**Crystals that contain lanthanum: minimum direct gap, mean nearest-neighbour distance and density**

This table holds calculated minimum direct gap, mean nearest-neighbour distance and density for 12 crystals that contain lanthanum. The method is PBE, and the program is SIESTA 5.4.2. Mean atomic mass comes straight from the formula, not from the calculations.

```json
[
  {"crystal": "LaAuO2", "structure": "P6_3/mmc", "minimum direct gap (eV)": 2.8, "mean atomic mass (u)": 92.0, "mean nearest-neighbour distance (Å)": 2.142, "density (g/cm³)": 7.663},
  {"crystal": "LaLuSO2", "structure": "P3m1", "minimum direct gap (eV)": 2.7, "mean atomic mass (u)": 75.6, "mean nearest-neighbour distance (Å)": 2.255, "density (g/cm³)": 5.686},
  {"crystal": "Ba2LaTaO6", "structure": "Fm-3m", "minimum direct gap (eV)": 3.4, "mean atomic mass (u)": 69.1, "mean nearest-neighbour distance (Å)": 2.263, "density (g/cm³)": 6.824},
  {"crystal": "LaScPbO4", "structure": "I4mm", "minimum direct gap (eV)": 2.2, "mean atomic mass (u)": 65.0, "mean nearest-neighbour distance (Å)": 2.174, "density (g/cm³)": 7.097},
  {"crystal": "LaTa2AlO8", "structure": "C2", "minimum direct gap (eV)": 3.5, "mean atomic mass (u)": 54.6, "mean nearest-neighbour distance (Å)": 1.943, "density (g/cm³)": 6.796},
  {"crystal": "La2ScInO6", "structure": "Fm-3m", "minimum direct gap (eV)": 2.9, "mean atomic mass (u)": 53.4, "mean nearest-neighbour distance (Å)": 2.212, "density (g/cm³)": 6.300},
  {"crystal": "SrLaScO4", "structure": "I4mm", "minimum direct gap (eV)": 3.3, "mean atomic mass (u)": 47.9, "mean nearest-neighbour distance (Å)": 2.167, "density (g/cm³)": 5.339},
  {"crystal": "LaScO3", "structure": "P3m1", "minimum direct gap (eV)": 3.6, "mean atomic mass (u)": 46.4, "mean nearest-neighbour distance (Å)": 2.201, "density (g/cm³)": 5.415},
  {"crystal": "La2ScAlO6", "structure": "I4/m", "minimum direct gap (eV)": 3.5, "mean atomic mass (u)": 44.6, "mean nearest-neighbour distance (Å)": 2.057, "density (g/cm³)": 6.012},
  {"crystal": "LaLuSi2O7", "structure": "C2", "minimum direct gap (eV)": 4.6, "mean atomic mass (u)": 43.8, "mean nearest-neighbour distance (Å)": 1.770, "density (g/cm³)": 5.275},
  {"crystal": "LaYF6", "structure": "P2/m", "minimum direct gap (eV)": 6.5, "mean atomic mass (u)": 42.7, "mean nearest-neighbour distance (Å)": 2.318, "density (g/cm³)": 4.259},
  {"crystal": "LaYAl2O6", "structure": "I-42m", "minimum direct gap (eV)": 3.6, "mean atomic mass (u)": 37.8, "mean nearest-neighbour distance (Å)": 2.018, "density (g/cm³)": 5.798}
]
```

Crystals with a higher mean atomic mass mostly have a higher density too. LaTa2AlO8 and LaLuSO2 are one counterexample. The mean atomic mass of LaLuSO2 (75.6 u) is higher than that of LaTa2AlO8 (54.6 u), but the density of LaLuSO2 (5.686 g/cm³) is lower than that of LaTa2AlO8 (6.796 g/cm³). LaLuSO2 is less dense than LaTa2AlO8 despite its heavier atoms. The whole effect comes from the volume per atom, 22.08 Å³ for LaLuSO2 and 13.35 Å³ for LaTa2AlO8, because density is mean atomic mass over that volume. The same thing happens with SrLaScO4 and LaYAl2O6. The mean atomic mass of SrLaScO4 is higher (47.9 u against 37.8 u), but its density, 5.339 g/cm³, is lower than that of LaYAl2O6, which is 5.798 g/cm³. Compared with LaYAl2O6, SrLaScO4 has heavier atoms and still the lower density. That follows from the room its atoms take up, 14.90 Å³ against 10.82 Å³, since density is mean atomic mass divided by volume per atom. The density ranges from 4.259 g/cm³ for LaYF6 up to 7.663 g/cm³ for LaAuO2.